The table lists band gaps for 11 crystals that contain tungsten, calculated with optB88-vdW in SIESTA 5.4.2. These calculations use structures previously relaxed with PBE+D3(BJ). The mean atomic mass follows directly from the formula and is not a calculated value.

| crystal | structure | mean atomic mass (u) | band gap (eV) |
|---|---|---|---|
| ReWMo2S8 | P3m1 | 68 | 0.000 |
| ReWSe4 | P-6m2 | 114 | 0.000 |
| NbWMo2S8 | P3m1 | 60 | 0.000 |
| Nb2WMoSe8 | Imm2 | 91 | 0.000 |
| W2Mo2Te3Se5 | P3m1 | 111 | 0.221 |
| W2TeS3 | P3m1 | 99 | 0.444 |
| WTeS | P6_3mc | 114 | 0.527 |
| WMoSe4 | P-6m2 | 99 | 0.799 |
| WSeS | Cm | 98 | 0.828 |
| W2SeS3 | Pmc2_1 | 90 | 0.846 |
| W2SeS3 | P-6m2 | 90 | 0.881 |

In this set, the band gap does not follow the mean atomic mass in any clear way.